FLEUR MaX-R8.1 calculations with PW91 provided the maximum atomic spin moments of the 9 crystals that contain iron in the table. The structures used here had been relaxed previously with a separate method, PBEsol. Values of the mean atomic mass were not calculated but follow from the composition stated in the formula.

| crystal | mean atomic mass (u) | max. spin moment of an atom (μB) |
|---|---|---|
| FeP (Pnma) | 43 | 0.60 |
| FeCoB (Ima2) | 42 | 1.96 |
| Fe2NiRu (P4/mmm) | 68 | 2.27 |
| Fe2CoNi2 (I4mm) | 58 | 2.43 |
| Fe3Ge (Fm-3m) | 60 | 2.55 |
| Fe2CoPt (Pmmm) | 91 | 2.69 |
| AlFeCo2 (Heusler) | 50 | 2.72 |
| FeNi2Pt (Pmm2) | 92 | 3.04 |
| FeF2 (rutile) | 31 | 3.44 |

The maximum atomic spin moment is largest for FeF2, at 3.44 μB, and smallest for FeP, at 0.60 μB. Among the crystals listed, the maximum atomic spin moment gives no clear indication of the mean atomic mass. Although their maximum atomic spin moment is almost equal, 2.69 μB for Fe2CoPt and 2.72 μB for AlFeCo2, the two differ clearly in mean atomic mass: 91 u against 50 u.